# Crystals that contain gold: density of states near the Fermi level and density

For this exercise I calculated the density of states near the Fermi level and density of 6 crystals that contain gold with PBE, running the unnamed code, and collected the results in the table below. Only the mean atomic mass is not a calculated result here. The formula determines it.

| crystal | DOS within 0.2 eV of the Fermi level (states/eV per atom) | density (g/cm³) | mean atomic mass (u) |
|---|---|---|---|
| TiZn2AuPd4 (R-3m) | 0.610 | 10.77 | 100.2 |
| ZrZn2AuPd4 (R-3m) | 0.554 | 10.82 | 105.6 |
| HfZn2AuPd4 (R-3m) | 0.506 | 12.00 | 116.5 |
| NiAuSn2 (P-3m1) | 0.473 | 10.12 | 123.3 |
| AgAuPdSn (R-3m) | 0.333 | 11.94 | 132.5 |
| ZnAu2Sb2 (I4/mmm) | 0.514 | 9.93 | 140.6 |

Of all entries, TiZn2AuPd4 has the highest density of states near the Fermi level, at 0.610 states/eV per atom, and AgAuPdSn the lowest, at 0.333 states/eV per atom. On the whole, density of states near the Fermi level falls as mean atomic mass rises in this table, though not in every case. Among the exceptions I count ZnAu2Sb2 and NiAuSn2. Here the crystal with the higher mean atomic mass, ZnAu2Sb2 (140.6 u against 123.3 u), has the higher density of states near the Fermi level (0.514 states/eV per atom against 0.473 states/eV per atom). Moving one element down its group gives TiZn2AuPd4 0.610 states/eV per atom, ZrZn2AuPd4 0.554 states/eV per atom, HfZn2AuPd4 0.506 states/eV per atom. The density of states near the Fermi level decreases throughout.